**Density of states near the Fermi level, formation energy, Fermi velocity and volume per atom of crystals of space group P-6m2**

For 6 crystals of space group P-6m2, the table reports the density of states near the Fermi level, formation energy, Fermi velocity and volume per atom. These are calculated values: SIESTA was used with vdW-DF-C09 throughout.

```
crystal  DOS within 0.2 eV of the Fermi level (states/eV per atom)  formation energy (eV/atom)  mean Fermi velocity (×10⁵ m/s)  volume per atom (Å³)
TiMoN2                                                         0.3                      −1.556                            2.09                  9.74
TiNbN2                                                         0.6                      −1.815                            2.43                 10.18
YZrHf2                                                         0.9                       0.079                            2.69                 23.52
TaNbP2                                                         0.2                      −1.028                            3.50                 15.70
TaNbN2                                                         0.1                      −1.636                            4.55                 10.73
Al2CuAg                                                        0.3                      −0.078                            8.59                 15.00
```

In most cases, a crystal whose formation energy is higher also has a volume per atom that is larger, although there are exceptions. Compare TiMoN2 with TiNbN2. Although TiMoN2 has the higher formation energy (−1.556 eV/atom, against −1.815 eV/atom for TiNbN2), its volume per atom of 9.74 Å³ is smaller than the 10.18 Å³ of TiNbN2. If the table is split into the 3 crystals that contain nitrogen and the rest, the mean volume per atom is 10.22 Å³ for the first group and 18.07 Å³ for the second.